Minimum optical phonon frequency, mean nearest-neighbour distance, maximum zone-centre phonon frequency without LO shift and Young's modulus for a set of crystals of space group Pmn2_1

For 12 crystals of space group Pmn2_1, the minimum optical phonon frequency, mean nearest-neighbour distance, maximum zone-centre phonon frequency without LO shift and Young's modulus were calculated with SevenNet-0 using SevenNet 0.13.0, and the results are collected in the table below.

| crystal | min. optical phonon at Γ (cm⁻¹) | mean nearest-neighbour distance (Å) | max. phonon at Γ, no LO shift (cm⁻¹) | Young's modulus (GPa) |
|---|---|---|---|---|
| Fe3NiB4 | 97.3 | 1.944 | 748.3 | 220.1 |
| MgCuO2 | 66.0 | 1.975 | 507.9 | 63.5 |
| NiPdB | 87.4 | 2.006 | 558.7 | 58.7 |
| MgHgO2 | 17.2 | 2.059 | 518.2 | 65.7 |
| ScMnNi2P2 | 105.2 | 2.360 | 357.4 | 139.2 |
| TiCo2MoSi2 | 104.0 | 2.379 | 381.7 | 147.8 |
| Ru2AsP | 60.5 | 2.401 | 327.7 | 101.6 |
| NiRuSi2 | 97.0 | 2.404 | 366.8 | 144.3 |
| LiAgCl2 | 24.2 | 2.449 | 325.3 | 16.4 |
| PtRuRe2Si2 | 43.1 | 2.458 | 378.9 | 42.5 |
| Pd4SiGe | 40.3 | 2.472 | 310.5 | 57.6 |
| InNi2Sb | 49.8 | 2.588 | 207.0 | 49.7 |

Of the crystals in the table, ScMnNi2P2 has the highest minimum optical phonon frequency (105.2 cm⁻¹) and MgHgO2 the lowest (17.2 cm⁻¹). The Young's modulus and the minimum optical phonon frequency tend to increase together: crystals with a higher Young's modulus mostly show a higher minimum optical phonon frequency.

MgHgO2 departs from this tendency: its Young's modulus is higher than that of InNi2Sb (65.7 GPa against 49.7 GPa), yet its minimum optical phonon frequency is lower (17.2 cm⁻¹ against 49.8 cm⁻¹). A mean minimum optical phonon frequency of 87.3 cm⁻¹ is found for the 5 crystals that contain nickel, compared with 50.8 cm⁻¹ for the rest of the table.